## Calculated lattice parameter c, formation energy, Fermi velocity and volume per atom of crystals of space group P4/mmm

For 10 crystals of space group P4/mmm, the lattice parameter c, formation energy, Fermi velocity and volume per atom were calculated with PW91 using Quantum ESPRESSO, and the results are collected below.

| crystal | c (Å) | formation energy (eV/atom) | mean Fermi velocity (×10⁵ m/s) | volume per atom (Å³) |
|---|---|---|---|---|
| TiAl | 4.07 | −0.42 | 3.659 | 16.24 |
| TiIn | 4.27 | −0.16 | 3.532 | 19.19 |
| ZrVC2 | 4.42 | −0.52 | 3.876 | 11.13 |
| HfTiCN | 4.50 | −1.40 | 6.670 | 11.08 |
| ZrTiC2 | 4.53 | −0.84 | 4.828 | 11.73 |
| HfTaCN | 4.54 | −1.17 | 8.786 | 11.49 |
| ZrSiC2 | 4.56 | 0.23 | 6.802 | 11.46 |
| ZrHfN2 | 4.57 | −1.79 | 9.784 | 11.92 |
| ZrTaC2 | 4.57 | −0.82 | 7.356 | 12.02 |
| ZrHfCN | 4.62 | −1.43 | 8.444 | 12.37 |

Across the table, a higher Fermi velocity and a larger lattice parameter c generally occur together. The trend does not hold for HfTaCN and ZrTaC2, among others: HfTaCN has the higher Fermi velocity of the two (8.786 ×10⁵ m/s against 7.356 ×10⁵ m/s) but a smaller lattice parameter c (4.54 Å against 4.57 Å). The highest Fermi velocity in the table belongs to ZrHfN2 (9.784 ×10⁵ m/s), the lowest Fermi velocity to TiIn (3.532 ×10⁵ m/s).